**Mean nearest-neighbour distance, surface energy and work function across films that contain copper**

This table covers 20 films that contain copper. Their mean nearest-neighbour distance, surface energy and work function were calculated in the unnamed code at the r2SCAN level.

| crystal | crystal structure | film | mean nearest-neighbour distance (Å) | surface energy (J/m²) | work function (eV) |
|---|---|---|---|---|---|
| Sr2Cu3O5(100) | Cmmm | 7.8 Å | 2.00 | 1.044 | 4.3 |
| Ba2CuO3(100) | Immm | 7.5 Å | 2.12 | 1.030 | 2.0 |
| MgCu4P2(001) | P4_2/mnm | 5.6 Å | 2.29 | 1.045 | 5.0 |
| CuSe(110) | zinc blende | 9.6 Å | 2.32 | 0.482 | 5.9 |
| Ni2Cu5(100) | C2/m | 12.3 Å | 2.46 | 1.998 | 4.6 |
| YCu2Si2(100) | I4/mmm | 7.9 Å | 2.46 | 1.777 | 4.2 |
| Al2Cu(100) | I4/mcm | 9.1 Å | 2.46 | 1.478 | 4.2 |
| Al4CuPt(11-20) | R-3m | 8.2 Å | 2.46 | 1.479 | 4.5 |
| MnInCu4(10-10) | P6_3mc | 4.2 Å | 2.52 | 1.366 | 4.2 |
| TaAlCu2(110) | P4/mmm | 8.1 Å | 2.53 | 1.971 | 4.4 |
| CuAu(11-20) | WC type | 4.3 Å | 2.54 | 1.177 | 5.0 |
| TiCu(101) | P4/nmm | 8.3 Å | 2.55 | 2.411 | 4.4 |
| Cu5Pt(100) | C2/m | 12.9 Å | 2.55 | 1.539 | 4.9 |
| Cu2SnTe3(100) | Imm2 | 6.5 Å | 2.56 | 0.368 | 4.9 |
| AlCu3Pt4(100) | I4/mmm | 5.9 Å | 2.57 | 2.006 | 5.1 |
| CuAu3(311) | Cu3Au type | 4.8 Å | 2.59 | 1.085 | 5.1 |
| CuAgSn(001) | I4/mmm | 19.2 Å | 2.71 | 0.517 | 4.4 |
| Sc3AlCu2(101) | P4/mmm | 12.3 Å | 2.72 | 1.689 | 3.6 |
| ScInCu(11-20) | P6_3/mmc | 4.5 Å | 2.73 | 1.318 | 4.2 |
| SrCu2Sb2(110) | P4/nmm | 6.8 Å | 2.75 | 0.639 | 4.1 |

In this table, mean nearest-neighbour distance and work function show no clear relation. The largest mean nearest-neighbour distance in the table belongs to SrCu2Sb2(110) (2.75 Å), the smallest to Sr2Cu3O5(100) (2.00 Å).